### Table of density, lattice parameter a and formation energy for crystals of space group I-42m

For 10 crystals of space group I-42m, the table gives density, lattice parameter a and formation energy as calculated with PBEsol in ABINIT 10.8.3. Mean atomic masses are taken from the formulas, not from the calculations.

```
crystal     mean atomic mass (u)  density (g/cm³)  a (Å)  formation energy (eV/atom)
KLaTi2O6                      37             5.26  5.459                      -3.125
AlGa2InAs4                    73             5.02  5.765                      -0.306
TiAg4Se4                      88             6.14  6.088                      -0.377
Cu2AgAsSe4                    78             5.82  5.735                      -0.091
Cu2AgPSe4                     73             5.67  5.711                      -0.115
LiAg2PS4                      48             3.85  5.596                      -0.446
Ga4Bi2SbP                    106             6.39  6.034                      -0.057
In4SbAs3                     101             5.63  6.199                      -0.155
Cu2AgSbSe4                    84             5.92  5.780                      -0.120
Ga4SbAs2P                     73             5.17  5.724                      -0.272
```

The largest lattice parameter a in the table belongs to In4SbAs3, 6.199 Å, the smallest to KLaTi2O6, 5.459 Å. In most cases, the crystals with the higher mean atomic mass also have the larger lattice parameter a. Cu2AgAsSe4 and AlGa2InAs4 run against this: Cu2AgAsSe4 has the higher mean atomic mass (78 u against 73 u), yet its lattice parameter a is smaller (5.735 Å against 5.765 Å).